The densities of states near the Fermi level given here for 7 crystals that contain aluminium are computed values. They come from WC calculations carried out with FLEUR MaX-R8.1. All calculations start from structures that PBEsol had already relaxed. The mean atomic mass is given for reference. It is obtained from the formula, not from the calculations.

```
crystal,DOS within 0.2 eV of the Fermi level (states/eV per atom),mean atomic mass (u)
NbAlRu2 (P4/mmm),0.31,80.5
Al3NiPtRh (P3m1),0.51,72.9
Al2CuAg2 (I4/mmm),0.20,66.7
ZrAlCu (Imma),1.15,60.6
Al4CuAg (P4/mmm),0.31,46.6
LiAlGe (half-Heusler),0.03,35.5
TiAl3 (I4/mmm),0.43,32.2
```

The data give no sign of a systematic connection between mean atomic mass and density of states near the Fermi level.